Calculated change in volume per atom and substitution energy of nitrogen-doped crystals that contain oxygen

The table lists the change in volume per atom and substitution energy of 10 nitrogen-doped crystals that contain oxygen, calculated with r2SCAN in the unnamed code.

```json
[
  {"crystal": "K3NbO8", "crystal structure": "I-42m", "defect": "N-doped, cell of 24 atoms", "change in volume (%)": 1.2, "substitution energy (eV)": 2.7},
  {"crystal": "Na2SO4", "crystal structure": "Fddd", "defect": "N-doped, cell of 28 atoms", "change in volume (%)": 1.2, "substitution energy (eV)": 5.0},
  {"crystal": "K6Si2O7", "crystal structure": "P2_1/c", "defect": "N-doped, cell of 30 atoms", "change in volume (%)": 1.0, "substitution energy (eV)": 5.3},
  {"crystal": "SiO2", "crystal structure": "P4_2/mnm", "defect": "N-doped, cell of 24 atoms", "change in volume (%)": 0.9, "substitution energy (eV)": 4.7},
  {"crystal": "CdSnO3", "crystal structure": "R-3", "defect": "N-doped, cell of 40 atoms", "change in volume (%)": 0.5, "substitution energy (eV)": 4.8},
  {"crystal": "ThO2", "crystal structure": "fluorite", "defect": "N-doped, cell of 24 atoms", "change in volume (%)": 0.5, "substitution energy (eV)": 6.1},
  {"crystal": "Zr2HfTiO8", "crystal structure": "P2", "defect": "N-doped, cell of 48 atoms", "change in volume (%)": 0.5, "substitution energy (eV)": 5.6},
  {"crystal": "SrRuO3", "crystal structure": "Imma", "defect": "N-doped, cell of 30 atoms", "change in volume (%)": 0.0, "substitution energy (eV)": 2.7},
  {"crystal": "RuWO4", "crystal structure": "P-42_1m", "defect": "N-doped, cell of 24 atoms", "change in volume (%)": 0.0, "substitution energy (eV)": 2.1},
  {"crystal": "Mg2ZnCdO4", "crystal structure": "P4/mmm", "defect": "N-doped, cell of 32 atoms", "change in volume (%)": -0.2, "substitution energy (eV)": 4.8}
]
```

No consistent trend links the change in volume per atom to the substitution energy here. The lowest substitution energy, 2.1 eV, belongs to N-doped RuWO4, and the highest, 6.1 eV, to N-doped ThO2.